# Density, volume per atom and band gap of crystals of space group I-4 that contain phosphorus

Values of density, volume per atom and band gap for 10 crystals of space group I-4 that contain phosphorus follow. They were calculated with PBE in Quantum ESPRESSO 7.5. Mean atomic masses follow from the formulas, not from the calculations.

```
crystal     mean atomic mass (u)  density (g/cm³)  volume per atom (Å³)  band gap (eV)
VBi2PO8                    52.32              6.9                  12.6          2.345
LiMnPO4                    22.41              2.9                  12.9          2.604
AlPO4                      20.33              2.1                  16.0          5.710
Al4AsP3O16                 22.16              2.3                  16.2          4.854
Al2AsPO8                   23.99              2.4                  16.5          4.515
BeCdSi2P4                  37.69              3.3                  19.2          1.364
Zn2SiGeP4                  44.42              3.7                  19.9          1.165
ZnCdGe2P4                  55.87              4.3                  21.8          0.847
AlIn4P5                    64.11              4.2                  25.2          0.916
InPS4                      45.67              2.9                  26.1          2.332
```

- The largest band gap belongs to AlPO4, at 5.710 eV. The smallest band gap belongs to ZnCdGe2P4, at 0.847 eV.
- In most cases a crystal with a larger band gap has a lower mean atomic mass.
- The trend does not hold for VBi2PO8 and BeCdSi2P4. VBi2PO8 has the larger band gap, 2.345 eV against 1.364 eV, but its mean atomic mass is higher, 52.32 u against 37.69 u.
- The 5 crystals that contain oxygen have a mean band gap of 4.006 eV, the others one of 1.325 eV.

As is usual for PBE, volumes are slightly overestimated and densities slightly underestimated.